Table of density, volume per atom and reflectance at 589 nm for crystals that contain indium

The table below lists the density, volume per atom and reflectance at 589 nm of 19 crystals that contain indium. All values were calculated with r2SCAN in VASP.

| crystal | structure | density (g/cm³) | volume per atom (Å³) | reflectance at 589 nm (%) |
|---|---|---|---|---|
| Al7InN8 | P-3m1 | 4.78 | 9.022 | 15.80 |
| GaInCuO4 | R3m | 6.38 | 11.604 | 10.12 |
| ZnGa2In2CuO8 | Pm | 6.36 | 11.675 | 13.12 |
| AlGa4In3N8 | Pm | 6.18 | 12.800 | 19.31 |
| LaInO3 | cubic perovskite | 7.06 | 14.190 | 15.39 |
| Al7InAs8 | P-3m1 | 4.99 | 18.770 | 56.35 |
| Li2GaInS4 | I-42m | 3.21 | 21.104 | 16.49 |
| In4Cu4SeS7 | Imm2 | 4.88 | 21.608 | 25.93 |
| Ga4In3AgS8 | P4/m | 4.54 | 22.578 | 19.74 |
| GaInAu2S4 | I-42m | 6.49 | 22.593 | 24.63 |
| Ga3InS6 | P1 | 3.75 | 22.876 | 20.05 |
| GaInS2 | I4/mcm | 4.51 | 22.913 | 19.64 |
| In8AgAu | C222 | 8.10 | 25.076 | 84.16 |
| InAgSe2 | I-42d | 5.63 | 28.072 | 26.99 |
| InTe | rock salt | 6.66 | 30.229 | 43.67 |
| ZnIn2SnSb4 | Amm2 | 5.60 | 33.373 | 37.63 |
| ZnIn2SnSb4 | I-42m | 5.60 | 33.397 | 40.19 |
| ZnIn2SnSb4 | Pmm2 | 5.58 | 33.510 | 39.38 |
| In2Te3 | I4_1md | 4.80 | 42.346 | 26.90 |

In most pairs of crystals, the one with the larger volume per atom also has the higher reflectance at 589 nm. The volume per atom of GaInS2 is larger than that of Al7InAs8, 22.913 Å³ compared with 18.770 Å³, and still its reflectance at 589 nm is lower: 19.64 % for GaInS2, 56.35 % for Al7InAs8.